## Crystals of space group P-4m2, calculated longitudinal speed of sound, minimum optical phonon frequency, maximum zone-centre phonon frequency without LO shift and bulk modulus

Values of longitudinal speed of sound, minimum optical phonon frequency, maximum zone-centre phonon frequency without LO shift and bulk modulus are given for 12 crystals of space group P-4m2. All were obtained from PET-MAD-S 1.6 calculations performed with UPET 0.3.1.

```
crystal     longitudinal speed of sound (km/s)  min. optical phonon at Γ (cm⁻¹)  max. phonon at Γ, no LO shift (cm⁻¹)  bulk modulus (GPa)
ZrSiC2                                   7.432                           263.26                                726.06               170.2
GaAlP2                                   6.672                           125.43                                428.80                79.5
GaInN2                                   6.317                           152.22                                626.99               160.5
WSiC2                                    6.182                           205.31                                761.26               223.3
HfSnC2                                   5.098                           129.50                                660.21               143.8
ZrTiPd2Sn2                               4.916                            97.64                                221.39               118.9
Al4Sb3As                                 4.835                            61.52                                349.26                54.3
CdZnS2                                   4.647                            68.94                                313.68                66.9
Zr2GaSb3                                 4.492                            75.99                                188.27                83.5
Ga2SbAs                                  4.354                            72.35                                245.73                55.9
InAlSb2                                  3.916                            49.01                                307.04                46.3
CdPbAs2                                  3.390                            36.58                                197.72                50.1
```

The minimum optical phonon frequency and the bulk modulus tend to increase together across the table. Although ZrSiC2 has a higher minimum optical phonon frequency than WSiC2 (263.26 cm⁻¹ and 205.31 cm⁻¹), its bulk modulus of 170.2 GPa is lower than the 223.3 GPa of WSiC2. The 3 crystals that contain carbon have a mean bulk modulus of 179.1 GPa, the others a mean of 79.5 GPa.